**Calculated effective hole mass and band gap for sheets that contain selenium**

Here are 6 sheets that contain selenium together with their effective hole mass and band gap. These values are calculated, not measured: the method is rev-vdW-DF2, and the program is CP2K.

| crystal | form | hole mass (mₑ) | band gap (eV) |
|---|---|---|---|
| WMoSe3S | 2 layers | 1.090 | 1.146 |
| CdPSe3 | single layer | 0.512 | 1.275 |
| Ge2SeS | single layer | 0.352 | 1.438 |
| W3Se2S4 | 2 layers | 1.190 | 1.134 |
| W2MoSe3S3 | single layer | 0.506 | 1.659 |
| PbBi2Se4 | 2 layers | 1.364 | 0.500 |

Here the two properties run against each other: where the effective hole mass is larger, the band gap is usually smaller. Compare W2MoSe3S3 and Ge2SeS. W2MoSe3S3 has the larger effective hole mass, 0.506 mₑ against 0.352 mₑ. But its band gap, 1.659 eV, is larger than the 1.438 eV of Ge2SeS. If we sort by band gap, W2MoSe3S3 comes out on top with 1.659 eV and PbBi2Se4 ends up last with 0.500 eV.